**Table of volume per atom, minimum optical phonon frequency and formation energy for crystals that contain germanium**

Below are volume per atom, minimum optical phonon frequency and formation energy for 8 crystals that contain germanium. Every value comes from PET-OMat-S+D3(BJ) calculations done in UPET.

```
crystal,volume per atom (Å³),min. optical phonon at Γ (cm⁻¹),formation energy (eV/atom)
GeSn5N8 (Pm),15.64,-143.7,0.1216
Rb3LiGe4 (Pnma),31.20,-25.8,-0.2541
Ge3SeS5 (P3m1),20.24,20.1,-0.3172
GeSnSe3S (P3m1),23.29,27.1,-0.2941
ZrSiGeN4 (Cm),11.01,27.3,-0.7597
Zr3Ge3N8 (R3),12.67,75.2,-0.7615
Zr3Si6Ge3N16 (P1),12.37,105.6,-0.9660
SiGeN2 (P3m1),12.96,145.0,-0.5904
```

Looking down the minimum optical phonon frequency column, the values run from −143.7 cm⁻¹ for GeSn5N8 to 145.0 cm⁻¹ for SiGeN2. Sorting by formation energy roughly reverses the order by minimum optical phonon frequency, with a higher formation energy usually meaning a lower minimum optical phonon frequency. Not every pair follows the tendency. The formation energy of SiGeN2 is higher than that of Zr3Ge3N8 (−0.5904 eV/atom versus −0.7615 eV/atom), while its minimum optical phonon frequency of 145.0 cm⁻¹ is higher than the 75.2 cm⁻¹ of Zr3Ge3N8. Among the 3 crystals that contain silicon, the mean minimum optical phonon frequency comes to 92.6 cm⁻¹, while the others have a mean of −9.4 cm⁻¹.

In this table, a minus sign on a phonon frequency means that the frequency is imaginary, and with such a mode the structure cannot be stable in its present form.